## Basal-plane product of resistivity and mean free path and c-axis Drude plasma energy for a set of crystals of two elements

The table lists the basal-plane product of resistivity and mean free path and c-axis Drude plasma energy of 8 crystals of two elements, calculated with r2SCAN in VASP. The calculations used crystal structures that had been relaxed with PBE.

| crystal | basal-plane product of resistivity and mean free path (×10⁻¹⁶ Ω m²) | c-axis Drude plasma energy (eV) |
|---|---|---|
| WC (WC type) | 27.7 | 3.06 |
| WSi (WC type) | 22.4 | 4.40 |
| AuPd (P4/mmm) | 8.9 | 5.96 |
| AgPd (P4/mmm) | 8.9 | 6.28 |
| AgAu (P4/mmm) | 8.6 | 8.27 |
| InSn (P4/mmm) | 7.0 | 9.70 |
| PdRu (R-3m) | 5.1 | 7.52 |
| NiRh (P4/mmm) | 4.4 | 7.00 |

Crystals with a higher c-axis Drude plasma energy tend to have a smaller basal-plane product of resistivity and mean free path, although not without exception. One deviation concerns AgAu and NiRh: with 8.27 eV against 7.00 eV, AgAu has the higher c-axis Drude plasma energy, yet its basal-plane product of resistivity and mean free path, 8.6 ×10⁻¹⁶ Ω m², is larger than the 4.4 ×10⁻¹⁶ Ω m² of NiRh. The highest c-axis Drude plasma energy in the table is found for InSn, with 9.70 eV. The lowest c-axis Drude plasma energy is that of WC, with 3.06 eV.